Summary of Poisson's ratio and maximum zone-centre phonon frequency without LO shift for crystals that contain cadmium

The table below lists the Poisson's ratio and maximum zone-centre phonon frequency without LO shift of 8 crystals that contain cadmium. All values were calculated with MACE-MPA-0 in MACE.

| crystal | Poisson's ratio | max. phonon at Γ, no LO shift (cm⁻¹) |
|---|---|---|
| MgCd2Co3O6 (P3m1) | 0.400 | 541.22 |
| Mg4CdHgAs4 (Pm) | 0.381 | 234.62 |
| Cd8TeSe3S4 (P3m1) | 0.357 | 264.35 |
| Mg2Zn2CdO5 (Imm2) | 0.352 | 563.09 |
| HfCd2SnO6 (P4/m) | 0.308 | 718.18 |
| MgCdO2 (Pmmn) | 0.296 | 482.67 |
| TiCdSO2 (P4/mmm) | 0.291 | 438.27 |
| MnCdCoSi (P4mm) | 0.267 | 298.03 |

The highest Poisson's ratio in the table belongs to MgCd2Co3O6 (0.400), and the lowest belongs to MnCdCoSi (0.267). There is no clear connection between the maximum zone-centre phonon frequency without LO shift and the Poisson's ratio of these crystals.